Crystals of three elements: computed elastic constant C13 and Debye temperature

The table below lists the elastic constant C13 and Debye temperature of 10 crystals of three elements, calculated with LDA in GPAW 26.7.0.

| crystal | structure | C13 (GPa) | elastic Debye temperature (K) |
|---|---|---|---|
| InTlSe2 | I4/mcm | 22.9 | 168.45 |
| HgAl2Se4 | I-4 | 34.6 | 226.21 |
| Al2BiAs | P3m1 | 28.1 | 254.14 |
| Ba2SnS3 | P-3m1 | 44.9 | 259.04 |
| NaCuSe | P4/nmm | 35.5 | 276.41 |
| InCuO2 | R-3m | 123.0 | 344.30 |
| WSiGe | I4mm | 107.7 | 532.74 |
| GaBP2 | P-4m2 | 79.8 | 618.60 |
| SiSn3O8 | R-3 | 130.4 | 649.93 |
| YScN2 | P4/mmm | 94.6 | 747.02 |

In terms of Debye temperature, YScN2 comes out on top with 747.02 K, and InTlSe2 at the bottom with 168.45 K. On the whole, Debye temperature increases along with elastic constant C13: where the elastic constant C13 is higher, the Debye temperature is usually higher too. Exceptions exist, such as InCuO2 compared with GaBP2. The elastic constant C13 of InCuO2 (123.0 GPa) is higher than that of GaBP2 (79.8 GPa), but its Debye temperature (344.30 K) is lower than 618.60 K. The mean Debye temperature is 223.69 K for the 3 crystals that contain selenium and 486.54 K for all others in the table.